HSE06 calculations in the unnamed plane-wave code gave the band gaps listed here for 7 crystals of space group R3m. The crystal structures had been relaxed with r2SCAN beforehand. The mean atomic mass was derived from the formula alone.

```
crystal     mean atomic mass (u)  band gap (eV)
Al5Sb4As                   69.69          1.067
GeC                        42.32          2.805
Si7Ge                      33.65          1.077
InAuTe2                   141.75          0.000
Ga4In3P7                   60.01          1.639
AlIn4As2P3                 72.90          1.146
Zn2CdHgSe4                 94.96          1.008
```

Of the crystals listed, GeC had the largest band gap, 2.805 eV, and InAuTe2 the smallest band gap, 0.000 eV. In most pairs of crystals, the one with the higher mean atomic mass had the smaller band gap. The comparison of Ga4In3P7 with Si7Ge ran the other way. With 60.01 u against 33.65 u, Ga4In3P7 had the higher mean atomic mass, yet its band gap of 1.639 eV was larger than the 1.077 eV of Si7Ge.